### Computed maximum zone-centre phonon frequency without LO shift, Young's modulus and density for crystals of four elements

For this numerical experiment the maximum zone-centre phonon frequency without LO shift, Young's modulus and density of 6 crystals of four elements were calculated with PET-OMat-S, using UPET, and the results are collected in the following table.

```json
[
  {"crystal": "TiGeSnC (P3m1)", "max. phonon at Γ, no LO shift (cm⁻¹)": 649.02, "Young's modulus (GPa)": 72.0, "density (g/cm³)": 5.5},
  {"crystal": "Ba2NbFeO6 (P4/mmm)", "max. phonon at Γ, no LO shift (cm⁻¹)": 658.87, "Young's modulus (GPa)": 216.7, "density (g/cm³)": 6.2},
  {"crystal": "Ta2WMoSi8 (Cmm2)", "max. phonon at Γ, no LO shift (cm⁻¹)": 392.50, "Young's modulus (GPa)": 340.3, "density (g/cm³)": 8.4},
  {"crystal": "Ag2Au3Pd2Si3 (P2/m)", "max. phonon at Γ, no LO shift (cm⁻¹)": 377.09, "Young's modulus (GPa)": 63.5, "density (g/cm³)": 10.6},
  {"crystal": "Hf4Cr2CN (P-3m1)", "max. phonon at Γ, no LO shift (cm⁻¹)": 546.76, "Young's modulus (GPa)": 187.0, "density (g/cm³)": 11.2},
  {"crystal": "MnNi2Pd2Pt3 (Cmmm)", "max. phonon at Γ, no LO shift (cm⁻¹)": 224.49, "Young's modulus (GPa)": 176.6, "density (g/cm³)": 14.2}
]
```

At the upper end of the density values stands MnNi2Pd2Pt3 with 14.2 g/cm³, and at the lower end stands TiGeSnC with 5.5 g/cm³. On the whole, the maximum zone-centre phonon frequency without LO shift is lower where the density is higher, even if not every pair of crystals follows this pattern. An exception to the trend appears when Ba2NbFeO6 is compared with TiGeSnC. The density of Ba2NbFeO6, 6.2 g/cm³, is higher than that of TiGeSnC, 5.5 g/cm³, and still its maximum zone-centre phonon frequency without LO shift is higher, 658.87 cm⁻¹ against 649.02 cm⁻¹.